Consider the 7 crystals with the half-Heusler structure that contain platinum in the table below, whose band gap, phonon-limited electron mobility at 300 K and lattice parameter a have been obtained from r2SCAN calculations run in VASP 6.6.1. For the mobility, the bands were fitted to HSE06 in VASP, and the electron–phonon couplings come from a GGA in Quantum ESPRESSO.

| crystal | band gap (eV) | electron mobility at 300 K (cm²/(V s)) | a (Å) |
|---|---|---|---|
| TaTlPt | 1.132 | 125.81 | 6.2791 |
| NbInPt | 0.707 | 794.28 | 6.2394 |
| ZrPtGe | 1.361 | 65.28 | 6.1711 |
| TaAlPt | 0.825 | 1023.27 | 6.0353 |
| NbGaPt | 0.725 | 1401.78 | 6.0262 |
| TaGaPt | 1.258 | 541.89 | 6.0204 |
| TiPtSi | 1.102 | 233.37 | 5.8701 |

- The band gap ranges from 0.707 eV for NbInPt up to 1.361 eV for ZrPtGe.
- There is a general tendency for the phonon-limited electron mobility at 300 K to be lower in crystals whose band gap is larger, even if not every pair follows it.
- One exception is TaAlPt compared with NbInPt. Its band gap of 0.825 eV exceeds the 0.707 eV of NbInPt, while its phonon-limited electron mobility at 300 K of 1023.27 cm²/(V s) is higher than the 794.28 cm²/(V s) of NbInPt.